Calculations with r2SCAN in the unnamed code give the c-axis Drude plasma energy and volume per atom of the 13 crystals of space group I4/mmm collected in the table. The mean atomic mass is not a result of the calculations. It follows directly from the chemical formula.

| crystal | mean atomic mass (u) | c-axis Drude plasma energy (eV) | volume per atom (Å³) |
|---|---|---|---|
| Pt | 195.1 | 10.642 | 15.48 |
| LaO2 | 57.0 | 8.507 | 13.64 |
| Ta2AlRu | 122.5 | 5.715 | 16.04 |
| YRu2Si2 | 69.4 | 5.501 | 16.55 |
| LuAu2 | 189.6 | 5.285 | 19.80 |
| HfCd3 | 128.9 | 5.107 | 20.98 |
| Ti2Ag | 67.9 | 4.467 | 17.08 |
| TaPt2 | 190.4 | 4.373 | 16.15 |
| LiTi2 | 34.2 | 3.774 | 18.46 |
| BaRh2P2 | 81.0 | 3.732 | 19.82 |
| Pd2Mo | 102.9 | 3.431 | 15.09 |
| Al3Os2 | 92.3 | 2.595 | 13.66 |
| NbGa3 | 75.5 | 2.253 | 15.67 |

The highest c-axis Drude plasma energy in the table belongs to Pt, at 10.642 eV, and the lowest to NbGa3, at 2.253 eV. The mean atomic mass and the c-axis Drude plasma energy of these crystals do not appear to be related in any clear way.